# Calculated maximum gap near the Fermi level and maximum atomic spin moment of point defects in crystals that contain tellurium

The table lists the maximum gap near the Fermi level and maximum atomic spin moment of 11 point defects in crystals that contain tellurium, calculated with HSEsol in VASP 6.6.1. The structures had been relaxed beforehand with a different method, r2SCAN.

\begin{tabular}{lrrrr}
\hline
crystal & crystal structure & defect & max. gap near the Fermi level (eV) & max. spin moment of an atom (μB) \\
\hline
MgHgTeSe & R3m & Mg-on-Te antisite, cell of 28 atoms & 0.9 & 0.1 \\
MgCdTe2 & P3m1 & Bi-doped, cell of 36 atoms & 1.1 & 0.4 \\
GaInAg2Te4 & I-4 & Sn-doped, cell of 40 atoms & 0.4 & 0.1 \\
Cs2MnTe2 & Ibam & Te vacancy, cell of 29 atoms & 1.7 & 4.5 \\
Cd2TeSe & P-4m2 & V-doped, cell of 32 atoms & 0.8 & 2.2 \\
ScSbTe2Se & – & Te-on-Sb antisite, sheet, cell of 35 atoms & 0.6 & 0.2 \\
LiMn2InTe4 & I-42m & In-on-Mn antisite, cell of 32 atoms & 1.3 & 4.4 \\
GaInTe2 & – & 11.1\% Ge, sheet & 0.8 & 0.1 \\
ZnCdTe2 & R3m & Cd vacancy, cell of 27 atoms & 1.1 & 0.2 \\
CrSiTe3 & – & Ag-doped, sheet, cell of 30 atoms & 0.5 & 3.5 \\
MgTe & wurtzite & H interstitial, cell of 37 atoms & 2.9 & 0.1 \\
\hline
\end{tabular}

Here the maximum atomic spin moment does not follow the maximum gap near the Fermi level in any clear pattern. Split the table: 3 crystals contain magnesium, with a mean maximum gap near the Fermi level of 1.6 eV. The others average 0.9 eV. The maximum gap near the Fermi level ranges from 0.4 eV for Sn-doped GaInAg2Te4 to 2.9 eV for the H interstitial in MgTe.